# Calculated gap between filled and empty levels, change in volume per atom and distance to the site's neighbours for a set of point defects in crystals that contain oxygen

We report gap between filled and empty levels, change in volume per atom and distance to the site's neighbours of 6 point defects in crystals that contain oxygen, all computed with r2SCAN+D3(BJ)-ATM using the unnamed plane-wave code.

| crystal | crystal structure | defect | gap between filled and empty levels (eV) | change in volume (%) | mean distance to neighbours (Å) |
|---|---|---|---|---|---|
| ZnO | R3m | 25% N | 0.000 | -0.6 | 1.956 |
| Ca3SnO | Pm-3m | As-doped, cell of 40 atoms | 0.000 | -1.2 | 3.375 |
| Ca3SiO | Imma | P-doped, cell of 40 atoms | 0.000 | -0.7 | 3.325 |
| ZrO2 | P2_1/c | Bi-doped, cell of 48 atoms | 0.347 | 1.2 | 2.263 |
| SnO2 | rutile | 6.25% Se | 0.875 | 5.9 | 2.452 |
| Ta2O5 | C2/c | Na-doped, cell of 28 atoms | 0.880 | 3.7 | 2.240 |

Change in volume per atom and gap between filled and empty levels tend to increase together across the table. The trend does not hold for SnO2 with 6.25% Se and Na-doped Ta2O5: with a larger change in volume per atom (5.9 % against 3.7 %), SnO2 with 6.25% Se has a smaller gap between filled and empty levels (0.875 eV against 0.880 eV).